Values of substitution energy and change in volume per atom for 7 point defects in crystals that contain germanium follow. They were calculated with PBEsol in GPAW.

| crystal | crystal structure | defect | substitution energy (eV) | change in volume (%) |
|---|---|---|---|---|
| Si2GeC | P3m1 | Ga-doped, cell of 36 atoms | -0.04 | -0.63 |
| Mg2Ge | antifluorite | Sb-doped, cell of 24 atoms | 0.02 | 2.23 |
| CdCuGe | Ima2 | Bi-doped, cell of 24 atoms | 0.22 | 3.04 |
| Si2Ge | P3m1 | Ga-doped, cell of 24 atoms | 0.40 | 0.61 |
| Si5Ge7 | P3m1 | Sb-doped, cell of 36 atoms | 0.78 | 1.79 |
| Si7Ge | P-42m | Sb-doped, −2.25% biaxial strain in the (001) plane, cell of 32 atoms | 0.87 | 0.92 |
| ZnGeO3 | R-3 | In-doped, cell of 40 atoms | 2.87 | 2.00 |

Bi-doped CdCuGe has the largest change in volume per atom (3.04 %), Ga-doped Si2GeC the smallest change in volume per atom (-0.63 %). These entries show no clear dependence of the change in volume per atom on the substitution energy. The defects are neutral, and their energies refer to atoms exchanged with the pure elements.